This memo covers 20 crystals that contain selenium. For each one the table gives the effective electron mass, band gap and density, calculated with MS2 in VASP 6.6.1.

```json
[
  {"crystal": "K3NaSe2O6", "structure": "P-3", "electron mass (mₑ)": 1.34, "band gap (eV)": 4.7, "density (g/cm³)": 3.1},
  {"crystal": "Mg5PbSe3S3", "structure": "Cm", "electron mass (mₑ)": 0.96, "band gap (eV)": 2.4, "density (g/cm³)": 3.5},
  {"crystal": "Cs2SnSe3", "structure": "C2/m", "electron mass (mₑ)": 0.45, "band gap (eV)": 2.3, "density (g/cm³)": 4.2},
  {"crystal": "MgMnTeSe", "structure": "Pmm2", "electron mass (mₑ)": 0.53, "band gap (eV)": 1.9, "density (g/cm³)": 4.2},
  {"crystal": "Mg2CdHgSeS3", "structure": "Amm2", "electron mass (mₑ)": 0.19, "band gap (eV)": 1.5, "density (g/cm³)": 4.5},
  {"crystal": "MgCdTeSe", "structure": "Pmm2", "electron mass (mₑ)": 0.16, "band gap (eV)": 1.6, "density (g/cm³)": 4.7},
  {"crystal": "Mg4HfTiSe8", "structure": "P222_1", "electron mass (mₑ)": 1.05, "band gap (eV)": 1.0, "density (g/cm³)": 4.7},
  {"crystal": "MgPbSe2", "structure": "P6_3mc", "electron mass (mₑ)": 0.74, "band gap (eV)": 1.4, "density (g/cm³)": 5.1},
  {"crystal": "Mg3CdTe2Se2", "structure": "Pmmm", "electron mass (mₑ)": 0.16, "band gap (eV)": 0.4, "density (g/cm³)": 5.2},
  {"crystal": "Cd4TeSeS2", "structure": "Cm", "electron mass (mₑ)": 0.11, "band gap (eV)": 0.8, "density (g/cm³)": 5.3},
  {"crystal": "ZnSe", "structure": "R3m", "electron mass (mₑ)": 0.12, "band gap (eV)": 1.7, "density (g/cm³)": 5.3},
  {"crystal": "ZnCdSe2", "structure": "P-4m2", "electron mass (mₑ)": 0.10, "band gap (eV)": 1.1, "density (g/cm³)": 5.5},
  {"crystal": "Cd4Te2SeS", "structure": "P3m1", "electron mass (mₑ)": 0.09, "band gap (eV)": 0.5, "density (g/cm³)": 5.5},
  {"crystal": "Cd5Te2Se2S", "structure": "Imm2", "electron mass (mₑ)": 0.09, "band gap (eV)": 0.8, "density (g/cm³)": 5.5},
  {"crystal": "MgHgSe2", "structure": "P6_3mc", "electron mass (mₑ)": 0.07, "band gap (eV)": 0.5, "density (g/cm³)": 5.7},
  {"crystal": "MgHgTeSe", "structure": "Pmm2", "electron mass (mₑ)": 0.10, "band gap (eV)": 0.7, "density (g/cm³)": 5.8},
  {"crystal": "CdPbSe2", "structure": "P-4m2", "electron mass (mₑ)": 0.31, "band gap (eV)": 1.0, "density (g/cm³)": 5.9},
  {"crystal": "BiSeBr", "structure": "Pnma", "electron mass (mₑ)": 0.42, "band gap (eV)": 1.8, "density (g/cm³)": 6.5},
  {"crystal": "Bi4Se4I3Br", "structure": "Pm", "electron mass (mₑ)": 0.33, "band gap (eV)": 1.7, "density (g/cm³)": 6.7},
  {"crystal": "BiSeI", "structure": "Pnma", "electron mass (mₑ)": 0.31, "band gap (eV)": 1.8, "density (g/cm³)": 6.8}
]
```

The data show a positive link between band gap and effective electron mass, although some crystals may not follow it. Not every crystal fits. Compared with Mg4HfTiSe8, BiSeI has a larger band gap (1.8 eV versus 1.0 eV) but a smaller effective electron mass (0.31 mₑ versus 1.05 mₑ). Taking only the 8 crystals that contain cadmium, I get a mean effective electron mass of 0.15 mₑ, compared with 0.54 mₑ for all other entries. I find the largest effective electron mass for K3NaSe2O6, 1.34 mₑ, and the smallest effective electron mass for MgHgSe2, 0.07 mₑ.